**Band gaps of crystals of space group F-43m**

Listed below are the band gaps of 13 crystals of space group F-43m, as calculated using revPBE and the GPAW 26.7.0 code. These calculations were performed on structures relaxed earlier with PBEsol. Only the mean atomic mass is taken directly from the formula rather than from the calculations. It is well established that revPBE tends to underestimate band gaps relative to measurement.

| crystal | mean atomic mass (u) | band gap (eV) |
|---|---|---|
| LaScFe4 | 67.9 | 0.00 |
| Al4NiPdO8 | 28.6 | 0.00 |
| Cr4InAuSe8 | 82.3 | 0.00 |
| Ga4InAuSe8 | 87.3 | 0.00 |
| In2AsP | 83.9 | 0.21 |
| KCaHfNbO6 | 44.7 | 2.57 |
| BaSrZrPbO6 | 61.9 | 2.59 |
| ScAl6GaN8 | 24.3 | 3.42 |
| BaSrZrHfO6 | 59.1 | 3.52 |
| TiSiO4 | 23.3 | 3.99 |
| SiGeO4 | 27.5 | 4.33 |
| ZnWO4 | 52.2 | 5.10 |
| SiCO4 | 17.3 | 6.34 |

The 3 crystals that contain silicon have a mean band gap of 4.89 eV, compared with 1.74 eV for the remainder. The mean atomic mass tends to be lower where the band gap is larger, although the trend is not strict. An exception is BaSrZrPbO6: its band gap (2.59 eV) is larger than that of Al4NiPdO8 (0.00 eV), yet its mean atomic mass (61.9 u) is higher than that of Al4NiPdO8 (28.6 u).